Calculated values of the density and mean nearest-neighbour distance follow for 9 crystals of space group Cmmm. The method is PBEsol, and the program is Quantum ESPRESSO.

```
crystal     density (g/cm³)  mean nearest-neighbour distance (Å)
Mg5ZnSe6                4.6                                2.690
TaV                    12.4                                2.672
Hf3TiSi4                8.0                                2.592
HfNb3Se8                6.4                                2.531
YScAl2N4                4.6                                2.189
Zr2HfPb3O9              8.8                                2.176
TaVSe2O2                7.6                                2.163
ZrNb3O8                 6.7                                2.142
WMoO6                   5.2                                1.897
```

Highest value of mean nearest-neighbour distance: Mg5ZnSe6, 2.690 Å. Lowest value: WMoO6, 1.897 Å. For these crystals, the mean nearest-neighbour distance gives no clear indication of the density. Compare YScAl2N4 and Zr2HfPb3O9: mean nearest-neighbour distance 2.189 Å and 2.176 Å, density 4.6 g/cm³ and 8.8 g/cm³. The first pair is close, the second is not.